### Calculated formation energy and mean nearest-neighbour distance of crystals that contain tin

Calculated values (PBE, VASP 6.6.1) of the formation energy and mean nearest-neighbour distance are tabulated for 7 crystals that contain tin. The column of mean atomic mass was obtained from the formula alone.

```
crystal,structure,formation energy (eV/atom),mean nearest-neighbour distance (Å),mean atomic mass (u)
HfGeSn2O8,Immm,-2.06,2.00,51.4
Ni4CuAg7Sn4,Pm,0.02,2.69,95.5
CuAg2Sn,P2_1/m,0.03,2.79,99.5
Ge3Sn3N8,C2,0.21,1.91,49.0
Sn3P4,P6_3/m,0.24,2.54,68.6
ZnSnH6,Imma,0.33,1.83,23.8
SnPb2C,P3m1,0.76,2.47,136.3
```

The largest mean nearest-neighbour distance in the table is found for CuAg2Sn (2.79 Å), the smallest for ZnSnH6 (1.83 Å). Crystals with a higher mean atomic mass mostly have a larger mean nearest-neighbour distance as well. SnPb2C and Ni4CuAg7Sn4 run against this. SnPb2C has the higher mean atomic mass (136.3 u against 95.5 u), but its mean nearest-neighbour distance, 2.47 Å, is smaller than the 2.69 Å of Ni4CuAg7Sn4.